Lattice parameter c, maximum zone-centre phonon frequency without LO shift, minimum optical phonon frequency and mean nearest-neighbour distance for a set of crystals with the wurtzite structure

For 11 crystals with the wurtzite structure I computed lattice parameter c, maximum zone-centre phonon frequency without LO shift, minimum optical phonon frequency and mean nearest-neighbour distance at the CHGNet 0.3.0 level in the chgnet package. The table gives the values.

```
crystal  c (Å)  max. phonon at Γ, no LO shift (cm⁻¹)  min. optical phonon at Γ (cm⁻¹)  mean nearest-neighbour distance (Å)
LiF       4.94                                 449.1                              118                               1.9028
SiC       5.07                                 665.0                              158                               1.8918
ZnS       6.32                                 249.8                               82                               2.3616
LiCl      6.36                                 290.2                               58                               2.4102
GaP       6.37                                 229.3                               57                               2.3807
GaAs      6.74                                 109.0                               24                               2.4720
CdS       6.92                                 239.6                               31                               2.5714
SiSn      7.02                                 299.5                              -30                               2.6218
HgS       7.02                                 299.4                               41                               2.5907
InAs      7.25                                 140.3                               23                               2.6825
LiI       7.52                                 253.5                               21                               2.7976
```

Of all the crystals, LiI has the largest mean nearest-neighbour distance, at 2.7976 Å, and SiC has the smallest, at 1.8918 Å. As a rule, the mean nearest-neighbour distance is larger where the lattice parameter c is larger, though not in every case. SiC and LiF are an exception. SiC has the larger lattice parameter c (5.07 Å against 4.94 Å). Yet its mean nearest-neighbour distance is smaller, at 1.8918 Å against 1.9028 Å. The table gives phonon frequencies. I have written imaginary ones as negative values, and each of them indicates that the structure is not stable in this arrangement.